### Calculated work function and density of states near the Fermi level of films that contain palladium

This table gives calculated work function and density of states near the Fermi level for 11 films that contain palladium. The calculations used r2SCAN and were run in the unnamed plane-wave code. The crystal structures were relaxed beforehand with PBE.

```
crystal       crystal structure    film  work function (eV)  DOS within 0.2 eV of the Fermi level (states/eV per atom)
ZnPd(101)                P4/mmm  13.3 Å                 4.6                                                        0.3
Ni2PdPt(110)               Pmmm   8.7 Å                 4.8                                                        0.9
Hf4CdPd(100)               C2/m   5.9 Å                 3.8                                                        1.9
PdBi2(010)                 C2/m   6.5 Å                 4.2                                                        0.5
Ti3Pd5(110)              P4/mmm  11.7 Å                 4.3                                                        0.8
FeCoPd2(110)               Pmmm   6.6 Å                 4.7                                                        0.6
Mg2PdPt(010)               C2/m   7.5 Å                 3.7                                                        0.4
Zn2NiPd(110)               Pmmm   8.6 Å                 4.7                                                        0.4
MnCo2Pd(110)               P4mm   7.8 Å                 4.5                                                        0.6
Sr4PdPb(100)             Pmn2_1   5.3 Å                 2.2                                                        0.8
Fe2CoPd(110)             P4/mmm   7.8 Å                 4.6                                                        0.6
```

No clear relation between the density of states near the Fermi level and the work function is apparent in this table. Of the crystals listed, Ni2PdPt(110) has the largest work function, at 4.8 eV, and Sr4PdPb(100) has the smallest, at 2.2 eV.